### Lanthanum vacancies: defect formation energy, maximum shift of a host atom and outward shift of the neighbours

The table lists defect formation energy, maximum shift of a host atom and outward shift of the neighbours for 17 lanthanum vacancies. All values were calculated with PET-OMAD-S in UPET.

```
crystal     crystal structure                                                               defect  defect formation energy (eV)  max. shift of a host atom (Å)  mean outward shift of neighbours (Å)
La7PdRuTe2                 Cm                           La vacancy (site 7 of 7), cell of 32 atoms                          1.46                          1.180                                 0.277
La8Pt5Ir                  I-4                          La vacancy (next to 3 Pt), cell of 27 atoms                          1.81                          0.828                                 0.418
LaInPt4                 I-4m2  La vacancy, +1% biaxial strain in the (001) plane, cell of 23 atoms                          3.58                          0.744                                -0.183
LaScIr4                 F-43m                                         La vacancy, cell of 23 atoms                          3.12                          0.588                                -0.180
La6MgAl                P4/mmm           La vacancy (next to 2 Al, 8 La and 2 Mg), cell of 31 atoms                          0.94                          0.555                                -0.143
Li2LaAl               Heusler                                         La vacancy, cell of 31 atoms                          0.13                          0.518                                -0.518
LaYAl6                  P-6m2                                         La vacancy, cell of 47 atoms                          2.51                          0.323                                -0.242
LaScPd6                P4/mmm                                         La vacancy, cell of 31 atoms                          4.54                          0.281                                -0.140
LaIr3Ge2               P6/mmm                                         La vacancy, cell of 35 atoms                          4.35                          0.251                                -0.031
La5Sb3               P6_3/mcm                           La vacancy (8-fold site), cell of 31 atoms                         -0.35                          0.249                                 0.029
La2ZnPtGe2              P-6m2                                         La vacancy, cell of 23 atoms                          3.78                          0.151                                 0.008
LaPt3Si                  P4mm                                         La vacancy, cell of 29 atoms                          4.54                          0.148                                -0.031
LaPt2Si                  R-3m                                         La vacancy, cell of 31 atoms                          4.20                          0.137                                 0.005
LaSn3              Cu3Au type                                         La vacancy, cell of 31 atoms                          0.21                          0.132                                -0.132
LaGa3Cu                  I4mm                                         La vacancy, cell of 24 atoms                          3.41                          0.096                                -0.020
LaAgSb2                P4/nmm                                         La vacancy, cell of 31 atoms                          4.11                          0.060                                -0.039
LaBi                rock salt                                         La vacancy, cell of 31 atoms                          1.49                          0.052                                 0.019
```

The La vacancy in La8Pt5Ir has the largest outward shift of the neighbours in the table, 0.418 Å. The La vacancy in Li2LaAl has the smallest outward shift of the neighbours, -0.518 Å. There is no clear link between maximum shift of a host atom and outward shift of the neighbours here. The mean outward shift of the neighbours is -0.301 Å over the 3 crystals that contain aluminium. Over the others it is 0.000 Å. The defects are neutral. Their energies are for atoms exchanged with the pure elements.